Table of density of states near the Fermi level, formation energy and volume per atom for crystals that contain tin

We now look at 14 crystals that contain tin. Their density of states near the Fermi level, formation energy and volume per atom, as given below, come from rev-vdW-DF2 calculations carried out in VASP 6.6.1. Unlike the other columns, the mean atomic mass needs no calculation of the crystal. The formula fixes it.

```
crystal,structure,DOS within 0.2 eV of the Fermi level (states/eV per atom),formation energy (eV/atom),mean atomic mass (u),volume per atom (Å³)
SnTeSe,P-6m2,0.603,-0.089,108.43,28.19
ZnCu2SnO4,I4mm,0.303,-0.910,46.90,14.55
TaMoSnSe6,P3m1,0.397,-0.448,96.60,22.69
CdCu2SnO4,I4mm,0.397,-0.868,52.78,12.67
ReSnSe4,P3m1,0.501,-0.089,103.47,23.54
ZrSnSe2S2,Cm,0.238,-0.917,72.00,24.55
Si2SnC3,Imm2,0.272,0.568,35.15,14.28
Cd3SnTeSe3,P4mm,0.193,-0.424,102.56,25.46
HfGeSnC,P3m1,0.571,0.403,95.46,19.96
Sn3C2,Imm2,0.431,0.902,76.03,19.04
CuSnO2,Imma,0.455,-0.951,53.56,17.14
Si3GeSn2C4,R3m,0.182,0.244,44.23,14.83
Sn2AsI,Pmc2_1,0.201,-0.178,109.81,31.69
HfTaSnS6,P3m1,0.270,-1.105,74.50,21.31
```

Among these crystals, Sn2AsI has the largest volume per atom, at 31.69 Å³, and CdCu2SnO4 the smallest volume per atom, at 12.67 Å³. There is a general tendency for the mean atomic mass to be higher in crystals whose volume per atom is larger. Compare ZrSnSe2S2 with HfGeSnC. Although the volume per atom of ZrSnSe2S2 (24.55 Å³) is larger than that of HfGeSnC (19.96 Å³), the mean atomic mass of ZrSnSe2S2 (72.00 u) is lower than that of HfGeSnC (95.46 u). Averaged over the 3 crystals that contain oxygen, the volume per atom is 14.79 Å³, compared with 22.32 Å³ for the remaining crystals.